### Computed ionisation energy, electron affinity and band gap, films that contain zinc

For 11 films that contain zinc, the table gives the ionisation energy, electron affinity and band gap as calculated with LDA in VASP 6.6.1. A relaxation with HSE06 provides the crystal structures for these calculations.

```
crystal,crystal structure,film,ionisation energy (eV),electron affinity (eV),band gap (eV)
Sr2ZnCu2S2O2(100),I4/mmm,7.9 Å,4.5,3.854,0.612
LaZnPO(100),P4/nmm,12.0 Å,4.0,3.013,1.035
Zn3Hg2Se5(100),Imm2,6.2 Å,5.8,4.566,1.194
ZnAl4As4Se(11-20),R3m,8.0 Å,5.6,4.348,1.257
Zn2GaNO2(100),Cmc2_1,4.8 Å,5.8,4.152,1.605
ZnGeO3(100),Pnma,10.1 Å,7.0,5.303,1.649
CdZnS2(110),I-42d,7.9 Å,6.2,4.396,1.833
ZrZnN2(11-20),P3m1,9.8 Å,4.7,2.559,2.165
MgZnSe2(110),I-42d,8.2 Å,6.2,3.998,2.192
Mg2ZnSe2S(100),Cmc2_1,18.5 Å,6.2,3.833,2.343
ZnSiO3(11-20),R-3,4.8 Å,7.2,4.458,2.743
```

As a rule, where the band gap is larger, the ionisation energy is higher too. One departure is seen for ZrZnN2(11-20), whose band gap of 2.165 eV is larger than the 1.194 eV of Zn3Hg2Se5(100), while its ionisation energy of 4.7 eV is lower than the 5.8 eV of Zn3Hg2Se5(100).